Values of ionisation energy and energy above the bulk for single layers that contain bromine

Values of ionisation energy and energy above the bulk are given for 7 single layers that contain bromine. They were obtained from LDA calculations run in CP2K 2026.2.

```
crystal     ionisation energy (eV)  energy above the bulk (J/m²)
CdBr2                        7.426                         0.134
CrSBr                        5.825                         0.159
CrBr3                        6.277                         0.145
ZnCdBr2Cl2                   7.388                         0.129
CrBrO                        5.245                         0.162
In2PBr                       5.709                         0.147
CrGaS2Br2                    5.859                         0.158
```

A higher ionisation energy mostly goes with a lower energy above the bulk in these crystals. The trend does not hold for CdBr2 relative to ZnCdBr2Cl2: ionisation energy 7.426 eV against 7.388 eV, energy above the bulk 0.134 J/m² against 0.129 J/m². The crystal with the higher ionisation energy thus has the higher energy above the bulk. Averaged over the 4 crystals that contain chromium, the ionisation energy is 5.801 eV. The average over the others is 6.841 eV. CdBr2 has the highest ionisation energy in the table, 7.426 eV. The lowest is that of CrBrO, 5.245 eV.